Listed are 10 films with (110) faces together with their band gap, ionisation energy and electron affinity. The numbers come from calculations with WC, run in PySCF. Structures were relaxed with PBE first, and the properties were then calculated on those fixed structures with a different method.

| crystal | crystal structure | film | band gap (eV) | ionisation energy (eV) | electron affinity (eV) |
|---|---|---|---|---|---|
| In3SbP2(110) | – | 13 Å, Sb at the surface | 0.3 | 4.292 | 4.0 |
| InAs(110) | zinc blende | 13.1 Å | 0.4 | 4.860 | 4.4 |
| InP(110) | – | 13 Å, P at the surface | 0.9 | 5.250 | 4.3 |
| PbTe(110) | rock salt | 4.6 Å | 1.1 | 4.826 | 3.7 |
| Zn3TeSe2(110) | – | 12 Å, Te at the surface | 1.3 | 5.064 | 3.8 |
| Zn3Se2S(110) | – | 12 Å, S at the surface | 1.5 | 5.615 | 4.1 |
| ZnSe(110) | – | 12 Å, Se at the surface | 1.6 | 5.592 | 4.0 |
| BN(110) | zinc blende | 6.4 Å | 2.1 | 6.673 | 4.5 |
| CsKSnCl6(110) | F-43m | 14.9 Å | 2.6 | 7.234 | 4.7 |
| Li2S(110) | antifluorite | 8.1 Å | 3.7 | 5.503 | 1.8 |

As a rough rule in this set, the higher the ionisation energy, the larger the band gap, with some pairs breaking the pattern. There are exceptions, Zn3Se2S(110) among them. Its ionisation energy (5.615 eV) is higher than that of Li2S(110) (5.503 eV), while its band gap (1.5 eV) is smaller than that of Li2S(110) (3.7 eV).

ZnSe(110) and Li2S(110) are almost equal in ionisation energy, at 5.592 eV and 5.503 eV. In band gap they are clearly apart, at 1.6 eV and 3.7 eV. At 7.234 eV, CsKSnCl6(110) tops the table in ionisation energy, while In3SbP2(110) sits at the bottom with 4.292 eV. For the 3 entries that contain indium, the ionisation energy averages 4.801 eV. For all other entries the average is 5.787 eV.